## Crystals of three elements: density of states near the Fermi level and formation energy

Take 10 crystals of three elements. Their density of states near the Fermi level and formation energy, as listed below, were obtained from r2SCAN calculations in the unnamed code.

| crystal | structure | DOS within 0.2 eV of the Fermi level (states/eV per atom) | formation energy (eV/atom) |
|---|---|---|---|
| CaCuSb | P6_3/mmc | 0.122 | -0.7903 |
| AuBi2Sb2 | Aea2 | 0.411 | 0.1290 |
| ZrTa2N3 | P-62m | 0.232 | -1.4336 |
| Sc3InO | Pm-3m | 0.653 | -1.6352 |
| ThCu2Pb2 | P4/nmm | 0.310 | -0.1270 |
| GaIn2Sb3 | P-3m1 | 0.567 | -0.0019 |
| InNiCu2 | P4/mmm | 0.455 | -0.0165 |
| YTiGe | P4/nmm | 0.921 | -0.7959 |
| Ni2Pd4Si3 | Amm2 | 0.222 | -0.6297 |
| Ta3VC2 | P3m1 | 0.300 | -0.6595 |

For these crystals, the formation energy and the density of states near the Fermi level show no clear link. Now split the table. 3 crystals contain antimony. Their mean formation energy is -0.2211 eV/atom. The others average -0.7568 eV/atom. In the table, AuBi2Sb2 has the highest formation energy. That value is 0.1290 eV/atom. At the other end sits Sc3InO, with -1.6352 eV/atom. Compare CaCuSb and YTiGe. Their formation energy is nearly the same, -0.7903 eV/atom and -0.7959 eV/atom. Their density of states near the Fermi level is clearly different, 0.122 states/eV per atom and 0.921 states/eV per atom.